LDA calculations in SIESTA supply the density of states near the Fermi level, work function, net spin moment per atom and surface energy for the 10 films that contain manganese of this table.

| crystal | crystal structure | film | DOS within 0.2 eV of the Fermi level (states/eV per atom) | work function (eV) | net moment per atom (μB) | surface energy (J/m²) |
|---|---|---|---|---|---|---|
| MnPdGe(10-10) | P-62m | 10.0 Å | 0.502 | 4.71 | 1.1 | 1.9 |
| MnPtSb(110) | half-Heusler | 8.8 Å | 0.307 | 4.65 | 1.3 | 1.4 |
| MnFe(110) | CsCl type | 5.9 Å | 1.581 | 5.01 | 1.4 | 3.6 |
| CaMn2AsP(11-20) | P3m1 | 3.7 Å | 0.687 | 3.82 | 1.2 | 1.5 |
| MnNi2Sb(110) | Heusler | 4.2 Å | 0.813 | 4.48 | 1.1 | 1.6 |
| MnGa(110) | P4/mmm | 5.6 Å | 0.796 | 4.53 | 1.2 | 2.0 |
| MnAu2(001) | I4/mmm | 8.7 Å | 0.642 | 4.87 | 1.4 | 2.2 |
| MnNiSb(110) | half-Heusler | 10.3 Å | 0.381 | 4.46 | 1.3 | 1.7 |
| MnCoNi2(110) | Pmmm | 7.9 Å | 1.429 | 5.19 | 1.0 | 2.9 |
| MnZnS2(110) | P4/mmm | 4.9 Å | 0.320 | 4.53 | 1.1 | 0.6 |

The work function ranges from 3.82 eV for CaMn2AsP(11-20) to 5.19 eV for MnCoNi2(110). Crystals with a higher surface energy tend to have a larger work function, though not in every case. Compared with MnPtSb(110), MnNiSb(110) has the higher surface energy (1.7 J/m² against 1.4 J/m²) and still the smaller work function (4.46 eV against 4.65 eV).